The table lists the band gap and net spin moment per atom of 6 crystals that contain vanadium, as calculated with HSE03 in VASP. The geometries were taken from an earlier relaxation with PBE.

| crystal | band gap (eV) | net moment per atom (μB) |
|---|---|---|
| VF2 (rutile) | 2.748 | 1.000 |
| VMn2PO7 (Cm) | 1.563 | 0.909 |
| V2Mn2O7 (C2/m) | 1.132 | 0.909 |
| TaNb2VO8 (Cmmm) | 0.000 | 0.316 |
| Li2VTe2 (P-4m2) | 0.000 | 0.600 |
| VO2 (P4_2/mnm) | 0.000 | 0.333 |

With 1.000 μB, the net spin moment per atom of VF2 is the largest in the table. That of TaNb2VO8, 0.316 μB, is the smallest. A general tendency is observed for the net spin moment per atom and the band gap to rise together.